Films with (0001) faces: density of states near the Fermi level and work function

For 12 films with (0001) faces, the density of states near the Fermi level and work function given here were computed at the PBEsol level using CP2K 2026.2. All calculations start from structures relaxed with r2SCAN.

```
crystal,crystal structure,film,DOS within 0.2 eV of the Fermi level (states/eV per atom),work function (eV)
TaGe2(0001),P6_222,11.2 Å,0.67,4.402
LiZn3(0001),P6_3/mmc,4.3 Å,0.39,3.999
NbSi2(0001),P6_222,8.8 Å,0.77,4.247
BaMo3Te3(0001),P6_3/m,9.1 Å,0.40,3.458
Pt4B(0001),R-3m,21.0 Å,0.75,5.698
Pd2Pt7(0001),P-31m,20.3 Å,2.00,5.912
Ni3Sn(0001),P6_3/mmc,4.2 Å,1.64,4.798
Cu3Sn(0001),P6_3/mmc,4.2 Å,0.52,4.508
AgAu2(0001),CdI2 type,14.1 Å,0.29,5.239
Al4CoIr2(0001),R-3m,6.6 Å,0.53,4.496
ScCd3(0001),P6_3/mmc,4.8 Å,1.23,4.051
Cu3Ge(0001),P6_3/mmc,12.5 Å,0.30,4.919
```

The work function and the density of states near the Fermi level appear to be unrelated for the crystals considered here. The work function is largest for Pd2Pt7(0001) and smallest for BaMo3Te3(0001), with values of 5.912 eV and 3.458 eV respectively. LiZn3(0001) and ScCd3(0001) have nearly the same work function (3.999 eV and 4.051 eV) but clearly different densities of states near the Fermi level (0.39 states/eV per atom and 1.23 states/eV per atom).